Calculations with LDA in Quantum ESPRESSO 7.5 gave the density and mean nearest-neighbour distance of the 16 crystals that contain nitrogen shown below. The mean atomic mass follows directly from each formula and is not a calculated quantity.

```
crystal           density (g/cm³)  mean atomic mass (u)  mean nearest-neighbour distance (Å)
YAlGaN3 (Cm)                  5.1                 37.94                                 1.95
AlGaInN3 (P2_1)               5.9                 42.26                                 1.93
Sr2BrN (R-3m)                 4.9                 67.29                                 2.72
ScInN2 (Cm)                   5.5                 46.95                                 2.09
Nb4CN3 (Amm2)                 8.3                 53.21                                 2.20
Sc3InN4 (P4/mmm)              5.7                 38.21                                 2.20
TaSN (P2_1/c)                 9.7                 75.67                                 2.18
ZrHfMoN3 (P3m1)              10.5                 67.95                                 2.18
Zr5Hf3N8 (P3m1)              10.0                 68.98                                 2.25
Mn3GaN (Pm-3m)                8.2                 49.71                                 2.00
ZrSi5N8 (I-4)                 4.0                 24.55                                 1.75
GaInN2 (Pmn2_1)               6.8                 53.14                                 1.97
AlGa4InN6 (Cm)                6.0                 42.06                                 1.93
Nb4CN3 (P-6m2)                8.3                 53.21                                 2.20
TaNb3C2N2 (Cm)                8.6                 63.96                                 2.08
AlIn5N6 (P31m)                6.7                 57.09                                 2.02
```

Crystals with a higher density tend to have a higher mean atomic mass as well. Compare Mn3GaN and Sr2BrN. The density is higher for Mn3GaN (8.2 g/cm³) than for Sr2BrN (4.9 g/cm³), while the mean atomic mass is lower for Mn3GaN (49.71 u) than for Sr2BrN (67.29 u).

The lower density of Sr2BrN follows from the room its atoms occupy, 22.8 Å³ per atom against 10.0 Å³ for Mn3GaN. This outweighs their greater mass, since density is mean atomic mass divided by volume per atom. No crystal in the table exceeds the density of ZrHfMoN3, which is 10.5 g/cm³. None falls below that of ZrSi5N8, which is 4.0 g/cm³.